**Computed volumes per atom across crystals of space group I4mm that contain germanium**

Below are 15 crystals of space group I4mm that contain germanium with their volumes per atom, as calculated in UPET 0.3.1 with PET-OMAD-S. The mean atomic mass is simply derived from the formula, so it does not depend on the calculations.

```
crystal      volume per atom (Å³)  mean atomic mass (u)
Cu8Si3Ge                    12.74                  55.4
W3MoSi7Ge                   13.54                  76.4
TaW4Si9Ge                   13.72                  82.8
NbW2Si3Ge3                  14.46                  84.7
Pd4SiGe3                    15.03                  84.0
TaSiGe                      15.15                  93.9
Pd2Pt2SiGe3                 15.28                 106.1
PdPt3SiGe3                  15.34                 117.2
Ti3TaGe2                    15.80                  78.3
LaCo2SiGe                   16.02                  71.5
ZrTi3Ge2                    16.75                  63.3
LaRhGe3                     19.28                  91.9
LaRuGe3                     19.41                  91.6
LaIrGe3                     19.47                 109.8
SrMg2InGe                   24.94                  64.7
```

Sorting by volume per atom does not bring the mean atomic mass into any recognisable order. The 9 crystals that contain silicon have a mean volume per atom of 14.59 Å³, the others one of 19.27 Å³. Not every crystal in this list is necessarily one that can be made, since calculations of this kind don't show that, and some exist only on paper.